Point defects in crystals that contain oxygen: computed change in volume per atom and distance to the site's neighbours

The table below lists change in volume per atom and distance to the site's neighbours for 7 point defects in crystals that contain oxygen, all calculated with PET-OMat-S+D3(BJ) in UPET.

```
crystal  crystal structure                      defect  change in volume (%)  mean distance to neighbours (Å)
BaSrO2               P-6m2  Cl-doped, cell of 36 atoms                  2.81                             2.91
LaNbO4              I4_1/a  Ba-doped, cell of 24 atoms                  3.47                             2.67
ZrO2                Pca2_1                      25% Cd                  5.09                             2.34
MgTa2O6           P4_2/mnm                      25% Zr                  2.58                             2.09
HfTiO4             P-42_1m  Nb-doped, cell of 24 atoms                  1.88                             2.02
MgZnO2                P3m1                    16.7% Al                  0.39                             1.87
Al2O3                 C2/m                    12.5% Si                 -2.70                             1.67
```

Sorting by distance to the site's neighbours mostly sorts by change in volume per atom as well: crystals with a larger distance to the site's neighbours generally show a larger change in volume per atom. Cl-doped BaSrO2 and ZrO2 with 25% Cd are a case where it does not hold. Cl-doped BaSrO2 has 2.91 Å for distance to the site's neighbours and ZrO2 with 25% Cd has 2.34 Å, yet the change in volume per atom of Cl-doped BaSrO2 is smaller, at 2.81 % against 5.09 %.